This table contains 6 crystals of two elements. Their density and volume per atom were computed in VASP with PBE. Unlike the other columns, the mean atomic mass follows directly from the formula.

| crystal | density (g/cm³) | volume per atom (Å³) | mean atomic mass (u) |
|---|---|---|---|
| Be3Au (I4/mmm) | 8.8 | 10.60 | 56.00 |
| SiGe3 (Cmmm) | 5.5 | 18.49 | 61.49 |
| AsO3 (Cu3Au type) | 5.3 | 9.71 | 30.73 |
| ZnBr (rock salt) | 4.8 | 24.99 | 72.64 |
| Ga3I2 (P-6m2) | 3.4 | 45.73 | 92.59 |
| LiF (P4_2/ncm) | 2.0 | 10.86 | 12.97 |

Of all entries, Ga3I2 has the largest volume per atom, at 45.73 Å³, while AsO3 has the smallest, at 9.71 Å³. Where the mean atomic mass is higher, the volume per atom is mostly larger too. This tendency is not followed by Be3Au and LiF. Although Be3Au has the higher mean atomic mass (56.00 u, compared with 12.97 u for LiF), its volume per atom of 10.60 Å³ is smaller than the 10.86 Å³ of LiF.